# The change in volume per atom, density of states near the Fermi level, substitution energy and distance to the site's neighbours of point defects in crystals that contain lanthanum

Here we collect the change in volume per atom, density of states near the Fermi level, substitution energy and distance to the site's neighbours of 15 point defects in crystals that contain lanthanum. Every value was calculated with PBEsol, using VASP 6.6.1.

| crystal | crystal structure | defect | change in volume (%) | DOS within 0.4 eV of the Fermi level (states/eV per atom) | substitution energy (eV) | mean distance to neighbours (Å) |
|---|---|---|---|---|---|---|
| KLaTa2O6 | P4/mmm | N-doped, cell of 30 atoms | 0.0 | 0.265 | 2.3 | 1.9444 |
| LaRu4P12 | Im-3 | Co-doped, cell of 34 atoms | −1.2 | 0.174 | −0.2 | 2.2687 |
| LaCuSi | P6_3/mmc | Ga-doped, cell of 24 atoms | 0.7 | 0.702 | 0.7 | 2.4806 |
| LaZnNi | P-62m | Cu-doped, cell of 27 atoms | 0.6 | 0.679 | 0.3 | 2.5629 |
| LaAl3Au | I4mm | Zn-doped, cell of 25 atoms | −0.2 | 0.334 | 0.5 | 2.6034 |
| La3Si2 | P4/mbm | Bi-doped, cell of 30 atoms | 2.0 | 0.977 | −0.2 | 2.8019 |
| LaMg4Si3 | P4/mmm | Sb-doped, cell of 32 atoms | 2.1 | 0.338 | 0.0 | 2.8727 |
| LaMgNi4 | F-43m | Li-doped, cell of 24 atoms | −0.9 | 0.796 | 0.2 | 2.9392 |
| LaAu | Cmcm | Zr-doped, cell of 24 atoms | −2.3 | 0.847 | 1.0 | 2.9643 |
| LaB6 | Pm-3m | Ca-doped, cell of 56 atoms | 0.0 | 0.129 | 1.2 | 3.0314 |
| LaAl6 | P4/nbm | Ba-doped, cell of 28 atoms | 1.6 | 0.311 | 1.2 | 3.2815 |
| LaCeFe2Si2 | P4mm | Ba-doped, cell of 24 atoms | 2.5 | 1.345 | 1.4 | 3.2934 |
| LaPt5 | P6/mmm | Ba-doped, cell of 36 atoms | 0.5 | 0.644 | 1.6 | 3.3783 |
| LaPd2Sb2 | P4/nmm | Y-doped, cell of 30 atoms | −0.5 | 0.398 | 0.8 | 3.5270 |
| La3AlC | Pm-3m | Sb-doped, cell of 40 atoms | 0.0 | 0.729 | −2.3 | 3.6563 |

The change in volume per atom does not follow the density of states near the Fermi level in any obvious way across this set of crystals.

All defects here are neutral. Their energies refer to atoms exchanged with the pure elements.